## Results for crystals that contain oxygen: band gap and mean nearest-neighbour distance

The table lists the band gap and mean nearest-neighbour distance of 16 crystals that contain oxygen. All values were calculated with rVV10 in VASP 6.6.1.

| crystal | structure | band gap (eV) | mean nearest-neighbour distance (Å) |
|---|---|---|---|
| PtSO | P3m1 | 0.59 | 2.250 |
| PbZrO3 | P4mm | 2.12 | 2.163 |
| Al2GaInO6 | R3 | 2.68 | 1.928 |
| WO2 | P6_3/mmc | 0.98 | 2.074 |
| IrO2 | Pa-3 | 0.00 | 2.036 |
| HfO2 | Pa-3 | 3.80 | 2.123 |
| TaO2 | Pa-3 | 0.00 | 2.092 |
| H5C5N3O | P-1 | 2.08 | 1.155 |
| SnPbO3 | P4mm | 0.76 | 2.173 |
| NbPb2BiO6 | Pmm2 | 1.25 | 2.108 |
| PdPtSe4O10 | P-1 | 0.60 | 1.796 |
| ZnFeO2 | P4mm | 0.00 | 1.996 |
| H4CN2O | P-42_1m | 4.75 | 1.086 |
| MgCd3Ge2O6 | P4mm | 0.00 | 2.188 |
| MgSn3O4 | P4mm | 1.22 | 2.168 |
| NbO2 | Pa-3 | 0.00 | 2.105 |

No clear tendency links the mean nearest-neighbour distance to the band gap here. A similar mean nearest-neighbour distance does not imply a similar band gap. PbZrO3 has 2.163 Å and MgCd3Ge2O6 has 2.188 Å. The band gaps are 2.12 eV and 0.00 eV.